**Films that contain titanium: work function, density of states near the Fermi level and surface energy**

Below are work function, density of states near the Fermi level and surface energy for 13 films that contain titanium. These are calculated values, obtained with PBE in Quantum ESPRESSO.

| crystal | crystal structure | film | work function (eV) | DOS within 0.2 eV of the Fermi level (states/eV per atom) | surface energy (J/m²) |
|---|---|---|---|---|---|
| TiIrO4(010) | Cmmm | 6.5 Å | 6.04 | 0.6 | 0.76 |
| TiIrSi2(010) | Pmc2_1 | 14.0 Å | 4.68 | 0.6 | 1.52 |
| TiNbSi4(010) | Amm2 | 3.6 Å | 4.66 | 1.0 | 2.00 |
| TiWO4(010) | Cmmm | 10.4 Å | 4.63 | 0.7 | 0.76 |
| TiAl3Ni2(10-10) | P-3m1 | 4.8 Å | 4.41 | 0.9 | 1.44 |
| TiVSi3Ge(100) | C2 | 6.2 Å | 4.28 | 0.7 | 1.76 |
| Ti2Nb5(110) | C2/m | 4.5 Å | 4.13 | 1.5 | 2.14 |
| TiNb3N4(100) | Imm2 | 7.4 Å | 4.00 | 0.6 | 2.66 |
| TiSe(001) | Pnma | 15.7 Å | 3.92 | 0.9 | 1.07 |
| ZrTiC2(11-20) | R-3m | 8.0 Å | 3.71 | 0.4 | 3.24 |
| TiWC(11-20) | P3m1 | 6.0 Å | 3.68 | 0.9 | 3.32 |
| Ti5Nb(010) | Cm | 4.3 Å | 3.42 | 1.8 | 1.90 |
| HfTi2CN2(010) | Immm | 6.7 Å | 2.95 | 0.3 | 1.33 |

Of all crystals listed, Ti5Nb(010) has the highest density of states near the Fermi level (1.8 states/eV per atom) and HfTi2CN2(010) the lowest (0.3 states/eV per atom). Knowing the surface energy of a crystal here says little about its density of states near the Fermi level. Of the crystals listed, 4 contain niobium. Their mean density of states near the Fermi level is 1.2 states/eV per atom, against 0.7 states/eV per atom for the others.